Here are the volume per atom and net spin moment per atom I calculated for 11 crystals of space group P6/mmm, using PBE as implemented in GPAW 26.7.0.

| crystal | volume per atom (Å³) | net moment per atom (μB) |
|---|---|---|
| CoAgRu2 | 17.0 | 1.19 |
| LuMn6Sn6 | 17.6 | 0.98 |
| LuMn6Ge2Sn4 | 16.4 | 0.93 |
| NbFe6Ge6 | 13.7 | 0.90 |
| YMn6Ge6 | 14.6 | 0.89 |
| HfFe6Ge6 | 13.8 | 0.84 |
| TiFe6Si6 | 12.1 | 0.59 |
| ZrFe6Si6 | 12.4 | 0.58 |
| HfFe6Si6 | 12.4 | 0.57 |
| CoCu2Ag | 16.3 | 0.44 |
| TiCo6Ge6 | 13.0 | 0.01 |

No crystal in the table has a volume per atom above that of LuMn6Sn6, which is 17.6 Å³, or below that of TiFe6Si6, which is 12.1 Å³. The net spin moment per atom follows the volume per atom fairly well, in the sense that crystals whose volume per atom is larger mostly have a larger net spin moment per atom too. Not every pair fits, though. CoCu2Ag has a volume per atom of 16.3 Å³ and NbFe6Ge6 one of 13.7 Å³, so CoCu2Ag is the one with the larger volume per atom, and still its net spin moment per atom of 0.44 μB is smaller than the 0.90 μB of NbFe6Ge6. With a volume per atom of 16.4 Å³, LuMn6Ge2Sn4 is almost level with CoCu2Ag at 16.3 Å³, but the net spin moment per atom is 0.93 μB for LuMn6Ge2Sn4 and 0.44 μB for CoCu2Ag. Averaged over the 3 crystals that contain silicon, the volume per atom is 12.3 Å³, compared with 15.3 Å³ for the rest.